I used CP2K with LDA to calculate the effective hole mass and density of the 13 crystals that contain iodine in this table.

```json
[
  {"crystal": "MnI2 (C2/m)", "hole mass (mₑ)": 0.62, "density (g/cm³)": 5.53},
  {"crystal": "IClO (R-3)", "hole mass (mₑ)": 1.22, "density (g/cm³)": 4.08},
  {"crystal": "Sb2AsI2Cl (Pmc2_1)", "hole mass (mₑ)": 0.88, "density (g/cm³)": 5.64},
  {"crystal": "Ca2IBr3 (P-6m2)", "hole mass (mₑ)": 2.22, "density (g/cm³)": 3.15},
  {"crystal": "LaYI6 (R3)", "hole mass (mₑ)": 0.64, "density (g/cm³)": 4.92},
  {"crystal": "Ca2SbI (R-3m)", "hole mass (mₑ)": 0.43, "density (g/cm³)": 4.25},
  {"crystal": "La2I3F3 (Amm2)", "hole mass (mₑ)": 0.88, "density (g/cm³)": 5.35},
  {"crystal": "SbAsI6 (R3)", "hole mass (mₑ)": 0.78, "density (g/cm³)": 5.38},
  {"crystal": "Ca6AsP2I3 (C2/m)", "hole mass (mₑ)": 0.58, "density (g/cm³)": 3.73},
  {"crystal": "CdSnI2Br2 (C2/m)", "hole mass (mₑ)": 0.87, "density (g/cm³)": 5.33},
  {"crystal": "LaAsI6 (R3)", "hole mass (mₑ)": 1.27, "density (g/cm³)": 5.11},
  {"crystal": "Cs2SI3Br3 (R3m)", "hole mass (mₑ)": 0.85, "density (g/cm³)": 4.93},
  {"crystal": "CdI2 (P6_3mc)", "hole mass (mₑ)": 0.92, "density (g/cm³)": 5.93}
]
```

I see no clear relation between effective hole mass and density in this table. CdI2 has the highest density in the table, 5.93 g/cm³, and Ca2IBr3 has the lowest density, 3.15 g/cm³.